Computed minimum direct gap, minimum optical phonon frequency and formation energy of selected crystals of space group R3m

The table below lists the minimum direct gap, minimum optical phonon frequency and formation energy of 13 crystals of space group R3m, calculated with PBE in the unnamed plane-wave code.

```
crystal,minimum direct gap (eV),min. optical phonon at Γ (cm⁻¹),formation energy (eV/atom)
GeTe,0.766,91.1,-0.0931
InAlSb2,0.187,40.0,-0.1311
ZnPbTe2,1.384,22.0,-0.3058
Tl3AsSe3,0.903,17.2,-0.3165
NbAu3Se3S,0.961,29.6,-0.3697
CdPbTeS,0.907,46.4,-0.4007
Ti2InNi2P,0.152,122.7,-0.5378
Zn5Te2S3,0.247,32.2,-0.6032
MgSiN2,1.470,203.7,-0.7941
YSc2In2N5,1.756,74.4,-0.9225
MgSe,2.553,36.1,-1.2568
YSc2GaN4,1.504,81.9,-1.3002
Mg4Se3O,1.423,-82.5,-1.3925
```

Crystals with a higher formation energy tend to have a smaller minimum direct gap, although the trend is not perfect. Compare ZnPbTe2 with Zn5Te2S3: ZnPbTe2 has the higher formation energy (-0.3058 eV/atom against -0.6032 eV/atom) but the larger minimum direct gap (1.384 eV against 0.247 eV). The mean minimum direct gap is 1.815 eV among the 3 crystals that contain magnesium and 0.877 eV among the remainder. Any negative entries in the phonon table should be read as imaginary frequencies. Where one appears, the structure is not stable in the form given.